## Crystals of four elements: band gap, density and effective hole mass

The table covers 7 crystals of four elements. Its columns give the band gap, density and effective hole mass, as calculated with vdW-DF-cx in SIESTA 5.4.2.

| crystal | structure | band gap (eV) | density (g/cm³) | hole mass (mₑ) |
|---|---|---|---|---|
| Zn5TeSeS3 | C222 | 1.361 | 4.69 | 0.373 |
| Li2HfWO6 | R3 | 3.033 | 7.28 | 2.268 |
| AlAgSeS | I2_12_12_1 | 1.621 | 4.46 | 0.999 |
| AlGaB2N4 | Amm2 | 3.085 | 4.33 | 0.638 |
| ScAlIn2N4 | R3m | 1.458 | 6.51 | 0.704 |
| Mg3Zn2Cd3S8 | C2/m | 0.832 | 4.53 | 0.543 |
| Li3Al2GaO6 | C2/m | 4.912 | 3.87 | 1.408 |

Among these crystals, the band gap is largest for Li3Al2GaO6 and smallest for Mg3Zn2Cd3S8. The values are 4.912 eV and 0.832 eV. Crystals with a larger band gap mostly have a larger effective hole mass as well. AlGaB2N4 goes against this tendency when set beside AlAgSeS. Its band gap is larger (3.085 eV against 1.621 eV). Its effective hole mass is smaller (0.638 mₑ against 0.999 mₑ). With a band gap of 3.033 eV, Li2HfWO6 is close to AlGaB2N4 at 3.085 eV. Yet the effective hole mass of Li2HfWO6 is 2.268 mₑ, against 0.638 mₑ for AlGaB2N4.